Calculated values of density, formation energy and minimum direct gap are given for 13 crystals that contain potassium. All calculations were carried out in VASP 6.6.1 at the PBEsol level.

| crystal | density (g/cm³) | formation energy (eV/atom) | minimum direct gap (eV) |
|---|---|---|---|
| RbKAl2H8 (Cmmm) | 2.181 | −0.184 | 2.333 |
| KMnAs (P4/nmm) | 4.011 | −0.342 | 0.403 |
| K2SrSb2O7 (I4/mmm) | 5.050 | −1.924 | 0.936 |
| K5Br2Cl3 (R-3m) | 2.373 | −1.927 | 4.514 |
| KLi2InF6 (Fm-3m) | 2.596 | −2.372 | 4.643 |
| KLiCdTe2 (I-4m2) | 4.550 | −0.827 | 1.339 |
| KCu2BN2 (I4/mmm) | 4.867 | 0.022 | 0.789 |
| K4HgAs2 (R-3m) | 3.223 | −0.423 | 0.815 |
| KGaSiO4 (P6_3) | 3.210 | −2.420 | 4.074 |
| KCaLuH6 (P-6m2) | 4.221 | −0.416 | 2.056 |
| KLiH2O2 (P-4m2) | 1.964 | −1.274 | 3.344 |
| Cs2K3AgTeO2 (P-4m2) | 3.612 | −0.995 | 1.211 |
| KAuH2S2 (Pm) | 4.384 | −0.362 | 1.226 |

Crystals with a higher density tend to have a smaller minimum direct gap. Against this tendency, the minimum direct gap of KLiCdTe2 (1.339 eV) is larger than that of K4HgAs2 (0.815 eV), even though the density of KLiCdTe2 (4.550 g/cm³) is higher than that of K4HgAs2 (3.223 g/cm³). K4HgAs2 and KGaSiO4 have nearly the same density (3.223 g/cm³ and 3.210 g/cm³), but clearly different values of the minimum direct gap (0.815 eV and 4.074 eV). Of all entries, K2SrSb2O7 has the highest density, at 5.050 g/cm³, and KLiH2O2 the lowest, at 1.964 g/cm³.